# Data brief: density of states near the Fermi level, distance to the site's neighbours and change in volume per atom of tungsten-doped crystals that contain boron

Each row is one of 8 tungsten-doped crystals that contain boron. The columns give density of states near the Fermi level, distance to the site's neighbours and change in volume per atom. Every value was calculated with r2SCAN, using the unnamed code.

```
crystal  crystal structure                     defect  DOS within 0.4 eV of the Fermi level (states/eV per atom)  mean distance to neighbours (Å)  change in volume (%)
ZrB2                P6/mmm  W-doped, cell of 24 atoms                                                       0.17                            2.500                  -2.4
HfB2                P6/mmm  W-doped, cell of 24 atoms                                                       0.15                            2.479                  -1.8
ScB2                P6/mmm  W-doped, cell of 24 atoms                                                       0.21                            2.463                  -3.2
ThReB4                Cmmm  W-doped, cell of 24 atoms                                                       0.28                            2.441                   0.5
NbB2                P6/mmm  W-doped, cell of 54 atoms                                                       0.34                            2.432                  -0.3
TiB                   Pnma  W-doped, cell of 32 atoms                                                       0.45                            2.368                  -0.6
VB2                 P6/mmm  W-doped, cell of 24 atoms                                                       0.37                            2.330                   1.7
CrB                   Cmcm  W-doped, cell of 24 atoms                                                       0.62                            2.250                   2.5
```

No crystal here exceeds W-doped CrB in change in volume per atom, at 2.5 %. None falls below W-doped ScB2, at -3.2 %. The change in volume per atom and the distance to the site's neighbours tend to move in opposite directions. Crystals with a larger change in volume per atom mostly have a smaller distance to the site's neighbours. The trend fails for W-doped ThReB4 and W-doped TiB. By change in volume per atom, W-doped ThReB4 is ahead: 0.5 % against -0.6 %. By distance to the site's neighbours, the result is larger for W-doped ThReB4: 2.441 Å against 2.368 Å.